The density of states near the Fermi level, net spin moment per atom and mean nearest-neighbour distance of films that contain cobalt

We calculated the density of states near the Fermi level, net spin moment per atom and mean nearest-neighbour distance of 7 films that contain cobalt. The calculations used PBE and were run in the unnamed plane-wave code.

<table>
<tr><th>crystal</th><th>crystal structure</th><th>film</th><th>DOS within 0.2 eV of the Fermi level (states/eV per atom)</th><th>net moment per atom (μB)</th><th>mean nearest-neighbour distance (Å)</th></tr>
<tr><td>ScTaCo2(110)</td><td>P4/mmm</td><td>8.7 Å</td><td>0.7</td><td>0.151</td><td>2.5248</td></tr>
<tr><td>Ti2Fe3Co5(110)</td><td>–</td><td>10 Å, Ti at the surface</td><td>0.8</td><td>1.352</td><td>2.4277</td></tr>
<tr><td>Fe3Co2Sb10(001)</td><td>–</td><td>8 Å, Co at the surface</td><td>0.9</td><td>0.348</td><td>2.4972</td></tr>
<tr><td>Co3W(0001)</td><td>P6_3/mmc</td><td>6.1 Å</td><td>1.0</td><td>0.409</td><td>2.4806</td></tr>
<tr><td>Fe3CoNi2(110)</td><td>Pmmm</td><td>8.2 Å</td><td>1.0</td><td>1.857</td><td>2.4697</td></tr>
<tr><td>Co2PdPt(110)</td><td>Pmmm</td><td>6.5 Å</td><td>1.2</td><td>1.197</td><td>2.5866</td></tr>
<tr><td>MnCo2Ni(110)</td><td>Pmm2</td><td>6.1 Å</td><td>1.2</td><td>1.890</td><td>2.4293</td></tr>
</table>

In general, a larger mean nearest-neighbour distance goes with a smaller net spin moment per atom. Compare Co2PdPt(110) with Fe3Co2Sb10(001). The mean nearest-neighbour distance is 2.5866 Å for Co2PdPt(110) and 2.4972 Å for Fe3Co2Sb10(001). The net spin moment per atom is 1.197 μB for Co2PdPt(110) and 0.348 μB for Fe3Co2Sb10(001), so it is larger for the crystal with the larger mean nearest-neighbour distance. The net spin moment per atom is largest for MnCo2Ni(110) (1.890 μB) and smallest for ScTaCo2(110) (0.151 μB).